Here you will find calculated values of the formation energy and mean nearest-neighbour distance for 14 crystals that contain selenium. The calculations were done with BEEF-vdW in VASP.

| crystal | formation energy (eV/atom) | mean nearest-neighbour distance (Å) |
|---|---|---|
| ZnCu2SnSe3S (Cm) | -0.421 | 2.4093 |
| MgAg2SiSe4 (I-42m) | -0.500 | 2.4556 |
| NbMo2Te4Se2 (P3m1) | -0.429 | 2.7063 |
| Pt4Se3S (Pm-3m) | 0.024 | 2.6401 |
| Ni4WMo3Se16 (C2) | -0.194 | 2.4600 |
| Zn2Cd2Te3Se (P3m1) | -0.465 | 2.7015 |
| Ti3Te5Se (R3) | -0.744 | 2.6882 |
| Sb2SeO2 (I4/mmm) | -0.889 | 2.4717 |
| MgZnTeSe (Cc) | -0.824 | 2.5903 |
| Ga2CuAgTe2SeS (P1) | -0.372 | 2.4711 |
| Zn6SeS5 (C2/m) | -0.517 | 2.5271 |
| HfSiSe4 (I4_1/amd) | -0.662 | 2.3727 |
| Mg2AlAgSe4 (I-42m) | -0.960 | 2.5048 |
| Cu2HgSnTeSeS2 (Cm) | -0.225 | 2.4747 |

There is no clear connection between the formation energy and the mean nearest-neighbour distance among these crystals. Averaged over the 5 crystals that contain sulfur, the formation energy is -0.302 eV/atom. For the remaining crystals the mean is -0.630 eV/atom. Of all crystals in the table, Pt4Se3S has the highest formation energy (0.024 eV/atom) and Mg2AlAgSe4 the lowest (-0.960 eV/atom).